**Sheets that contain tellurium: calculated ionisation energy, electron affinity and minimum direct gap**

For 10 sheets that contain tellurium, ionisation energy, electron affinity and minimum direct gap were computed using r2SCAN+rVV10 in VASP, and the results are collected below. Geometries come from an earlier relaxation with PBE+D3(BJ).

```
crystal                              form  ionisation energy (eV)  electron affinity (eV)  minimum direct gap (eV)
Sc2Te3                           2 layers                     5.5                    4.92                    1.275
Bi2TeSe2                     single layer                     6.2                    4.67                    1.705
Sb4Te3S3                         2 layers                     5.0                    4.59                    0.424
Bi2Te2S                          3 layers                     5.2                    4.57                    0.596
BiSb3Te5Se                       2 layers                     4.9                    4.37                    0.496
In2TeSe                          2 layers                     5.4                    4.27                    1.194
Sb2Te3                           2 layers                     4.7                    4.23                    0.503
Sb2Te2O                          2 layers                     4.7                    4.16                    0.533
GaTe        turned 180°, Te over a hollow                     5.0                    3.91                    1.591
InTe              turned 180°, Te over Te                     5.4                    3.87                    1.671
```

Between Sb4Te3S3 (0.424 eV) and Bi2TeSe2 (1.705 eV) lies the whole spread of minimum direct gap in this table. In general, minimum direct gap and ionisation energy go up together here, with a few departures. Sb2Te2O and Sb4Te3S3 go against this: Sb2Te2O has the larger minimum direct gap (0.533 eV against 0.424 eV), yet its ionisation energy is lower, 4.7 eV against 5.0 eV. Compare GaTe with In2TeSe as well. The minimum direct gap of GaTe is larger (1.591 eV vs 1.194 eV), while the ionisation energy of GaTe is lower (5.0 eV vs 5.4 eV). Averaged over the 4 crystals that contain antimony, the minimum direct gap is 0.489 eV, against 1.339 eV for the rest.